Lanthanum-doped crystals: change in volume per atom, density of states near the Fermi level and distance to the site's neighbours

This table collects 15 lanthanum-doped crystals together with their change in volume per atom, density of states near the Fermi level and distance to the site's neighbours. The values come from calculations with PBEsol, run in VASP.

| crystal | crystal structure | defect | change in volume (%) | DOS within 0.4 eV of the Fermi level (states/eV per atom) | mean distance to neighbours (Å) |
|---|---|---|---|---|---|
| CaPbH4 | Pmn2_1 | La-doped, cell of 24 atoms | 2.06 | 0.120 | 2.4230 |
| Ba2CuHgO4 | P4/mmm | La-doped, cell of 32 atoms | -1.14 | 0.165 | 2.5792 |
| SrPtSi | P2_13 | La-doped, cell of 24 atoms | -0.64 | 0.293 | 3.6121 |
| SrAg2Si2 | I4/mmm | La-doped, cell of 25 atoms | -0.57 | 0.304 | 3.3198 |
| BaSrSi4 | P2/m | La-doped, cell of 24 atoms | -2.87 | 0.333 | 3.1415 |
| YNi2B2C | I4/mmm | La-doped, cell of 30 atoms | 1.58 | 0.386 | 2.5937 |
| YRu2Si2 | I4/mmm | La-doped, cell of 25 atoms | 1.28 | 0.519 | 3.2288 |
| BaSrAlGa3 | P3m1 | La-doped, cell of 24 atoms | -1.26 | 0.603 | 3.3813 |
| Ti3AlC | Pm-3m | La-doped, cell of 40 atoms | 3.07 | 0.659 | 2.3312 |
| YNi | Pnma | La-doped, cell of 32 atoms | 0.55 | 0.737 | 2.8952 |
| CdPt3 | Cu3Au type | La-doped, cell of 32 atoms | 1.87 | 0.770 | 2.8981 |
| BaFe2As2 | I4/mmm | La-doped, cell of 25 atoms | -2.36 | 0.812 | 3.5897 |
| SrLi2 | cubic Laves | La-doped, cell of 48 atoms | -1.80 | 0.833 | 3.7172 |
| YCo4B | P6/mmm | La-doped, cell of 36 atoms | 0.79 | 1.129 | 3.1094 |
| Y2Mg | R32 | La-doped, cell of 24 atoms | 0.70 | 1.280 | 3.4433 |

- Of all the crystals in the table, La-doped Ti3AlC has the largest change in volume per atom, 3.07 %, and La-doped BaSrSi4 has the smallest, -2.87 %.
- As a general tendency, the change in volume per atom is smaller where the distance to the site's neighbours is larger.
- Here is one case that does not fit: the distance to the site's neighbours is 3.2288 Å for La-doped YRu2Si2 and 2.5792 Å for La-doped Ba2CuHgO4, while the change in volume per atom is 1.28 % for La-doped YRu2Si2 and -1.14 % for La-doped Ba2CuHgO4, so La-doped YRu2Si2 has the larger change in volume per atom of the two.
- Here is one more case that breaks the pattern. The distance to the site's neighbours is larger for La-doped SrPtSi (3.6121 Å) than for La-doped BaSrSi4 (3.1415 Å), yet the change in volume per atom of La-doped SrPtSi, -0.64 %, is larger than the -2.87 % found for La-doped BaSrSi4.
- For La-doped Ba2CuHgO4, the distance to the site's neighbours is 2.5792 Å and the change in volume per atom is -1.14 %. For La-doped YNi2B2C, the distance to the site's neighbours is close at 2.5937 Å, but the change in volume per atom is clearly different at 1.58 %.
- Averaged over the 4 crystals that contain barium, the change in volume per atom is -1.91 %. Over all the others, it is 0.81 %.